## Mean nearest-neighbour distance and density of crystals of two elements

The table below lists the mean nearest-neighbour distance and density of 10 crystals of two elements, calculated with MEAM in LAMMPS 22 Jul 2025. You can get the mean atomic mass from the formula alone, without any calculation of the crystal.

\begin{tabular}{lrrr}
\hline
crystal & mean nearest-neighbour distance (Å) & density (g/cm³) & mean atomic mass (u) \\
\hline
FeCo4 (Immm) & 2.4676 & 8.610 & 58.32 \\
VPt (Pmma) & 2.6771 & 14.549 & 123.01 \\
CoCu (P-6m2) & 2.5030 & 8.858 & 61.24 \\
Fe5Co3 (Cmmm) & 2.4531 & 8.243 & 57.00 \\
TiPt (Pmma) & 2.7641 & 12.764 & 121.47 \\
NiCu (P4/nmm) & 2.5053 & 8.948 & 61.12 \\
AlCo (Imma) & 2.5856 & 5.527 & 42.96 \\
FeCo (Pmm2) & 2.4413 & 8.323 & 57.39 \\
Co3Pd2 (C2/m) & 2.5777 & 10.246 & 77.93 \\
NiCu3 (R-3m) & 2.5267 & 8.951 & 62.33 \\
\hline
\end{tabular}

Start with the extremes: the density is highest for VPt, at 14.549 g/cm³, and lowest for AlCo, at 5.527 g/cm³. Crystals with a higher mean atomic mass mostly have a higher density as well. NiCu and CoCu break the rule: CoCu has a higher mean atomic mass (61.24 u against 61.12 u) and still a lower density (8.858 g/cm³ against 8.948 g/cm³). Take the 6 crystals that contain cobalt. Their mean density is 8.301 g/cm³, against 11.303 g/cm³ for the others.